This table covers 12 crystals that contain oxygen. Its columns give the densities of states near the Fermi level, computed with LAK using VASP 6.6.1. Before these calculations, the crystal structures had been relaxed. The method for that was r2SCAN. The mean atomic mass is the exception among the columns. It follows from the formula alone.

```
crystal,structure,mean atomic mass (u),DOS within 0.2 eV of the Fermi level (states/eV per atom)
Mg3CuO4,Pm-3m,25.06,0.173
KSrNb2O6,P4/mmm,40.85,0.185
NbO2,rutile,41.63,0.444
RuO2,rutile,44.36,0.444
BaSrTiNbO6,Pmmm,46.17,0.231
LaTiO3,cubic perovskite,46.95,0.423
SrRuO3,I4/mcm,47.34,0.247
NaLaHfNbO6,F-43m,52.93,0.272
WGeO4,P4/mmm,53.41,0.583
AlRuBi2O6,P4/mmm,64.20,0.277
Ba2TaSnO6,P4/mmm,67.03,0.058
BiO2,I4_1/amd,80.33,0.236
```

WGeO4 has the highest density of states near the Fermi level here, 0.583 states/eV per atom. Ba2TaSnO6 has the lowest, 0.058 states/eV per atom. The density of states near the Fermi level and the mean atomic mass do not track each other here. Knowing one tells you little about the other.